The table lists static permittivity and band gap for 6 crystals that contain potassium. All values were calculated at the r2SCAN level with the unnamed code.

\begin{tabular}{lrrr}
\hline
crystal & structure & static relative permittivity & band gap (eV) \\
\hline
K2NaAlF6 & Fm-3m & 6.07 & 8.190 \\
KBiTe2 & R-3m & 34.50 & 1.411 \\
K4Br3Cl & Im-3m & 9.08 & 4.960 \\
K2Na3Br5 & I4/mmm & 8.06 & 4.803 \\
KSrCO3F & P-6m2 & 11.17 & 4.720 \\
Rb2KTa3O9 & P3m1 & 80.50 & 2.825 \\
\hline
\end{tabular}

Rb2KTa3O9 has the highest static permittivity here (80.50). K2NaAlF6 has the lowest (6.07). In this table, the static permittivity tends to drop as the band gap rises. Compare K4Br3Cl (band gap 4.960 eV, static permittivity 9.08) with K2Na3Br5 (band gap 4.803 eV, static permittivity 8.06). Here the crystal with the larger band gap has the higher static permittivity.